This table gives 11 point defects in crystals that contain lithium and their maximum shift of a host atom and outward shift of the neighbours. All values come from LDA calculations run in VASP 6.6.1.

```
crystal	crystal structure	defect	max. shift of a host atom (Å)	mean outward shift of neighbours (Å)
LiMg2Ga	Heusler	Li vacancy, cell of 31 atoms	0.10	-0.103
Li2Y	cubic Laves	Li vacancy, cell of 23 atoms	0.10	-0.092
Li2MnO3	C2/m	Mn-on-Li antisite (site 2 of 3), cell of 36 atoms	0.09	-0.055
Li4Mg3Cd	R-3m	Li vacancy (next to 1 Cd, 6 Li and 7 Mg), cell of 31 atoms	0.20	-0.027
KLiMnO2	C2/m	O vacancy (5-fold site), cell of 29 atoms	0.16	0.032
Li6SbAs	R-3m	Sb vacancy, cell of 31 atoms	0.22	0.040
Li6BrCl5	P2/m	Li vacancy (site 4 of 4), cell of 23 atoms	0.21	0.055
Li7Sn2	Cmmm	Li-on-Sn antisite (next to 13 Li and 1 Sn), cell of 36 atoms	0.14	0.071
Li6FeNiN4	I222	Li vacancy (next to 4 N), cell of 23 atoms	0.35	0.076
Li2TaSbO6	R3	Sb vacancy, cell of 39 atoms	0.60	0.222
LiInO	Cmmm	In vacancy, −0.8% biaxial strain in the (110) plane, cell of 23 atoms	0.87	0.342
```

Most crystals with a larger outward shift of the neighbours also show a larger maximum shift of a host atom. The Li-on-Sn antisite in Li7Sn2 and the Li vacancy in Li4Mg3Cd are an exception. The Li-on-Sn antisite in Li7Sn2 has the larger outward shift of the neighbours (0.071 Å against -0.027 Å). Yet its maximum shift of a host atom is smaller, at 0.14 Å against 0.20 Å.

Averaged over the 4 crystals that contain oxygen, the maximum shift of a host atom is 0.43 Å. Averaged over the others, it is 0.19 Å. The smallest maximum shift of a host atom is found for the Mn-on-Li antisite in Li2MnO3, with 0.09 Å. The largest is found for the In vacancy in LiInO, with 0.87 Å.